The table holds 12 aluminium vacancies in crystals that contain aluminium with their density of states near the Fermi level and defect formation energy, all calculated with PBEsol using GPAW 26.7.0.

| crystal | crystal structure | defect | DOS within 0.4 eV of the Fermi level (states/eV per atom) | defect formation energy (eV) |
|---|---|---|---|---|
| TiAl2 | Cmmm | Al vacancy (site 1 of 3), cell of 35 atoms | 0.555 | 1.380 |
| Al5Ni2 | C2/m | Al vacancy (next to 10 Al and 2 Ni), cell of 27 atoms | 0.366 | 0.524 |
| Al2Cu | Pmmm | Al vacancy (next to 8 Al and 4 Cu), cell of 35 atoms | 0.342 | 0.719 |
| TaNb2Al9 | Immm | Al vacancy (site 4 of 4), cell of 35 atoms | 0.315 | 2.300 |
| AlGa | Pm | Al vacancy (next to 8 Al and 4 Ga), cell of 31 atoms | 0.361 | 0.459 |
| TiTaAl4 | Imma | Al vacancy (site 1 of 4), cell of 23 atoms | 0.504 | 2.195 |
| Al3Sn | I4/mmm | Al vacancy (site 1 of 2), cell of 31 atoms | 0.478 | -0.039 |
| HfAl3 | I4/mmm | Al vacancy (site 1 of 3), cell of 31 atoms | 0.285 | 1.741 |
| Nb2Al | P6_3/mmc | Al vacancy, cell of 35 atoms | 0.660 | 1.145 |
| Y2AlSi2 | Immm | Al vacancy, +1.5% biaxial strain in the (001) plane, cell of 34 atoms | 0.513 | 2.142 |
| Al6Pt6W | Cm | Al vacancy (site 2 of 4), cell of 25 atoms | 0.434 | 2.644 |
| AlB2As2P | P3m1 | Al vacancy (site 2 of 2), cell of 47 atoms | 0.101 | -0.620 |

In these crystals the density of states near the Fermi level and the defect formation energy look unrelated. The Al vacancy in Nb2Al has the highest density of states near the Fermi level in the table (0.660 states/eV per atom), and the Al vacancy in AlB2As2P has the lowest density of states near the Fermi level (0.101 states/eV per atom).